**Density of states near the Fermi level and mean nearest-neighbour distance of films that contain ruthenium**

We tabulate the density of states near the Fermi level and mean nearest-neighbour distance for 12 films that contain ruthenium. Every entry was calculated. The method is PBEsol, and the program is VASP 6.6.1.

```
crystal          crystal structure                     film  DOS within 0.2 eV of the Fermi level (states/eV per atom)  mean nearest-neighbour distance (Å)
Fe7Ru2(111)                      –   7 Å, Ru at the surface                                                       1.40                                2.389
Al2NiRu(110)                P4/mmm                   12.6 Å                                                       0.48                                2.493
AlGaRu2(110)                P4/mmm                    4.2 Å                                                       1.59                                2.573
Ru2SeO3(100)                     –   9 Å, Se at the surface                                                       0.61                                1.998
CuAgRu(100)                   I4mm                    5.2 Å                                                       1.03                                2.432
Ru2SiGe(110)                P4/mmm                    6.3 Å                                                       0.60                                2.490
RuSn2(101)                  I4/mcm                   10.6 Å                                                       0.58                                2.702
Li2Hf3Ru5(110)                   –  11 Å, Li at the surface                                                       0.74                                2.644
TiRuO4(010)                   Cmmm                    6.6 Å                                                       0.69                                1.870
NiRuGe2(110)                P4/mmm                    8.6 Å                                                       0.65                                2.501
SmRuSi(100)                 P4/nmm                    4.2 Å                                                       3.76                                2.497
Al4CoRh2Ru(110)               P4mm                    6.2 Å                                                       0.71                                2.499
```

There is no clear trend of the density of states near the Fermi level with the mean nearest-neighbour distance in this table. The highest density of states near the Fermi level belongs to SmRuSi(100), with 3.76 states/eV per atom. The lowest belongs to Al2NiRu(110), with 0.48 states/eV per atom. A similar mean nearest-neighbour distance does not mean a similar density of states near the Fermi level. NiRuGe2(110) and SmRuSi(100) show this. Their mean nearest-neighbour distances are 2.501 Å and 2.497 Å, their densities of states near the Fermi level 0.65 states/eV per atom and 3.76 states/eV per atom.